Using GPAW 26.7.0 at the HSE06@PBE level, we have calculated the electron affinity, minimum direct gap and ionisation energy of 11 films that contain lead. The results are collected in the table below. The geometries used here were obtained from earlier relaxations with LDA.

| crystal | crystal structure | film | electron affinity (eV) | minimum direct gap (eV) | ionisation energy (eV) |
|---|---|---|---|---|---|
| SiPbO4(100) | Pmn2_1 | 6.0 Å | 7.070 | 1.8 | 8.8 |
| Pb2SeS(11-20) | R3m | 6.3 Å | 3.873 | 1.3 | 4.7 |
| SnPbTe2(11-20) | R-3m | 8.9 Å | 3.707 | 1.0 | 4.6 |
| Pb2TeSe(11-20) | R-3m | 8.8 Å | 3.608 | 1.3 | 4.9 |
| ZrPbS3(010) | Pnma | 5.6 Å | 3.471 | 2.6 | 6.0 |
| Pb3TeSeS(11-20) | P3m1 | 8.6 Å | 3.451 | 1.6 | 5.0 |
| WPbO4(001) | I4_1/a | 8.7 Å | 3.342 | 4.3 | 7.3 |
| PbS(001) | rock salt | 17.5 Å | 3.260 | 1.2 | 4.5 |
| PbSe(110) | rock salt | 4.4 Å | 3.045 | 2.3 | 5.1 |
| PbClF(100) | P4/nmm | 6.0 Å | 2.570 | 4.4 | 6.8 |
| CsPbBr3(010) | Pnma | 4.5 Å | 2.354 | 4.1 | 6.4 |

In broad terms, the ionisation energy tends to be higher where the minimum direct gap is larger. One exception is CsPbBr3(010) relative to SiPbO4(100). The minimum direct gap is 4.1 eV for CsPbBr3(010) and 1.8 eV for SiPbO4(100), but the ionisation energy of CsPbBr3(010), 6.4 eV, is lower than the 8.8 eV of SiPbO4(100). Of the crystals considered, PbClF(100) has the largest minimum direct gap, at 4.4 eV, whereas SnPbTe2(11-20) has the smallest, at 1.0 eV.